The following table gives the band gap and mean nearest-neighbour distance for 7 crystals of three elements. These values come from B1WC calculations carried out in VASP 6.6.1.

| crystal | structure | band gap (eV) | mean nearest-neighbour distance (Å) |
|---|---|---|---|
| AlGaO3 | R3c | 5.734 | 1.87 |
| ZrZnN2 | P3m1 | 3.248 | 2.03 |
| ZnSnO3 | R3c | 2.944 | 2.00 |
| MgZrN2 | R-3m | 2.148 | 2.22 |
| Zn2CdO3 | Cmc2_1 | 1.597 | 2.00 |
| MnCdTe2 | P-4m2 | 1.524 | 2.75 |
| HgCdTe2 | P3m1 | 0.669 | 2.80 |

The largest band gap in the set belongs to AlGaO3, at 5.734 eV, while HgCdTe2 has the smallest band gap, at 0.669 eV. A larger mean nearest-neighbour distance is, in most cases, accompanied by a smaller band gap. Compared with Zn2CdO3, ZrZnN2 has a larger mean nearest-neighbour distance (2.03 Å against 2.00 Å) but a larger band gap (3.248 eV against 1.597 eV), contrary to the trend.